Maximum atomic spin moment, Fermi velocity and density of states near the Fermi level of crystals of two elements, calculated values

The table below gives the maximum atomic spin moment, Fermi velocity and density of states near the Fermi level of 10 crystals of two elements, as calculated with AM05 in Elk. Structural relaxation preceded these calculations and was carried out with PBEsol.

```
crystal   structure  max. spin moment of an atom (μB)  mean Fermi velocity (×10⁵ m/s)  DOS within 0.2 eV of the Fermi level (states/eV per atom)
FePd      CsCl type                              3.06                            2.67                                                      1.540
FeNi3    Cu3Au type                              2.84                            2.95                                                      0.741
FeCo      CsCl type                              2.77                            3.79                                                      0.728
Fe3Au    Cu3Au type                              2.58                            3.60                                                      0.971
CoCu           R-3m                              1.58                            3.41                                                      1.000
CoCu        WC type                              1.56                            2.98                                                      1.091
CoCu      CsCl type                              1.44                            3.22                                                      0.840
HfMn      CsCl type                              0.85                            3.52                                                      1.226
TiW          P4/mmm                              0.00                            3.70                                                      1.263
TiAu2        I4/mmm                              0.00                            1.64                                                      0.704
```

A mean maximum atomic spin moment of 2.81 μB is found for the 4 crystals that contain iron, and one of 0.91 μB for all other crystals in the table. Comparison of the maximum atomic spin moment with the Fermi velocity reveals no consistent tendency in either direction.